How crystals of space group Cc compare in band gaps

For 8 crystals of space group Cc, the band gaps were calculated with LDA in Quantum ESPRESSO, and the table gathers the results. No calculation is behind the mean atomic mass. The formula of each crystal determines it.

```
crystal,mean atomic mass (u),band gap (eV)
SiGeN2O,29,3.9
Ga2O3,37,2.6
SiS2,31,2.5
Zn3SeS2,57,1.8
SiSe2,62,1.8
Ga2S3,47,1.8
Cs2MgSbI,108,1.0
Ga2Se3,75,0.9
```

Sorting the table by band gap reveals a broad trend: crystals with a larger band gap mostly have a lower mean atomic mass. One pair that goes against it is Ga2O3 and SiS2. Although Ga2O3 has the larger band gap, 2.6 eV compared with 2.5 eV, its mean atomic mass of 37 u is higher than the 31 u of SiS2. Among the 3 crystals that contain silicon, the mean band gap is 2.7 eV, compared with 1.6 eV among the others. No other crystal in the table reaches the band gap of SiGeN2O, 3.9 eV, and none falls below that of Ga2Se3, 0.9 eV. Down a group, the band gap declines at each step in this series: Ga2O3 2.6 eV, Ga2S3 1.8 eV, Ga2Se3 0.9 eV.